**The effective hole mass and effective electron mass of crystals of three elements**

For this exercise, the effective hole mass and effective electron mass of 9 crystals of three elements were calculated with r2SCAN+rVV10, using VASP, and collected in the table below. Before these calculations, the crystal structures had been relaxed with r2SCAN+D3(BJ). The mean atomic mass in the table was not a result of the calculations but followed directly from the formula.

| crystal | structure | hole mass (mₑ) | electron mass (mₑ) | mean atomic mass (u) |
|---|---|---|---|---|
| In4Se3S | Pm | 0.24 | 0.13 | 91 |
| Ga4Se3S | P3m1 | 0.35 | 0.23 | 68 |
| HfPtSe4 | P2/m | 0.37 | 0.33 | 115 |
| Sn3Se4S2 | Cm | 0.47 | 0.35 | 82 |
| Hg2SO4 | P2/c | 0.51 | 0.38 | 71 |
| MgZnI4 | P2/m | 0.70 | 0.52 | 100 |
| Mo2TeSe3 | Imm2 | 1.09 | 0.70 | 93 |
| Mg3H4O5 | P-3m1 | 1.27 | 0.45 | 13 |
| Ge3Sb2O9 | P6_3/m | 1.51 | 1.08 | 43 |

The table showed a tendency for the effective hole mass to be larger in crystals whose effective electron mass was larger. For MgZnI4 compared with Mg3H4O5, the tendency was reversed. The effective electron mass was 0.52 mₑ against 0.45 mₑ, while the effective hole mass was 0.70 mₑ against 1.27 mₑ, so MgZnI4 had the larger effective electron mass and still the smaller effective hole mass. Reading down the column, we found the largest effective hole mass for Ge3Sb2O9 (1.51 mₑ) and the smallest effective hole mass for In4Se3S (0.24 mₑ). We split the table into the 4 crystals that contain sulfur and the others. The mean effective hole mass was 0.39 mₑ for the first group and 0.99 mₑ for the second.